### Net spin moment per atom and density of states near the Fermi level of crystals that contain magnesium

For 14 crystals that contain magnesium, the net spin moment per atom and density of states near the Fermi level given below were calculated with PBE, using SIESTA. Unlike the other columns, the mean atomic mass is obtained directly from the formula and not from the calculations.

| crystal | net moment per atom (μB) | DOS within 0.2 eV of the Fermi level (states/eV per atom) | mean atomic mass (u) |
|---|---|---|---|
| Ba2MgIrO6 (Fm-3m) | 0.262 | 0.4 | 58.7 |
| MgCo4Ge (P-6m2) | 0.756 | 1.7 | 55.4 |
| MgMnGe (P4/nmm) | 0.709 | 0.6 | 50.6 |
| MgMn2CdO4 (Pm) | 1.241 | 0.1 | 38.8 |
| MgTi (P4/mmm) | 0.509 | 1.0 | 36.1 |
| SrMgVO4 (I4mm) | 0.124 | 0.3 | 32.4 |
| Mg2Cu3O5 (C2/m) | 0.001 | 0.5 | 31.9 |
| MgCuO2 (Pmn2_1) | 0.000 | 0.9 | 30.0 |
| MgCuO2 (R-3m) | 0.250 | 0.8 | 30.0 |
| MgCoO2 (R-3m) | 0.750 | 0.7 | 28.8 |
| MgVSO2 (P4/mmm) | 0.200 | 0.2 | 27.9 |
| MgFeF4 (Cmmm) | 0.667 | 0.6 | 26.0 |
| MgCrF4 (Cmmm) | 0.667 | 0.5 | 25.4 |
| Mg2CrO4 (I4/mmm) | 0.285 | 0.4 | 23.5 |

Of the crystals listed, MgMn2CdO4 has the largest net spin moment per atom (1.241 μB) and MgCuO2 (Pmn2_1) the smallest (0.000 μB). Among the crystals listed, the net spin moment per atom gives no clear indication of the mean atomic mass. The 3 crystals that contain copper have a mean net spin moment per atom of 0.084 μB, the others a mean of 0.561 μB. Although their net spin moment per atom is almost equal, 0.756 μB for MgCo4Ge and 0.750 μB for MgCoO2, the two differ clearly in mean atomic mass: 55.4 u against 28.8 u.